Bulk modulus and lattice parameter c of crystals of space group Pmc2_1 that contain nitrogen

Here we look at 7 crystals of space group Pmc2_1 that contain nitrogen. For each one, the bulk modulus and lattice parameter c were calculated with PBEsol, using VASP 6.6.1.

| crystal | bulk modulus (GPa) | c (Å) |
|---|---|---|
| B2PN | 235.59 | 4.76 |
| InAlN2 | 165.98 | 5.38 |
| GaInN2 | 158.60 | 5.45 |
| AlBAsN | 149.67 | 5.05 |
| ScInN2 | 139.24 | 5.48 |
| Al2PN | 127.91 | 5.61 |
| AlTlPN | 94.80 | 5.91 |

The bulk modulus ranges from 94.80 GPa for AlTlPN up to 235.59 GPa for B2PN. There is a tendency here: the larger the lattice parameter c, the lower the bulk modulus. It does not hold for every pair. Compare InAlN2 with AlBAsN. Although InAlN2 has the larger lattice parameter c of the two (5.38 Å and 5.05 Å), its bulk modulus of 165.98 GPa is higher than the 149.67 GPa of AlBAsN. The mean bulk modulus is 134.59 GPa for the 4 crystals that contain aluminium, and 177.81 GPa for those that do not.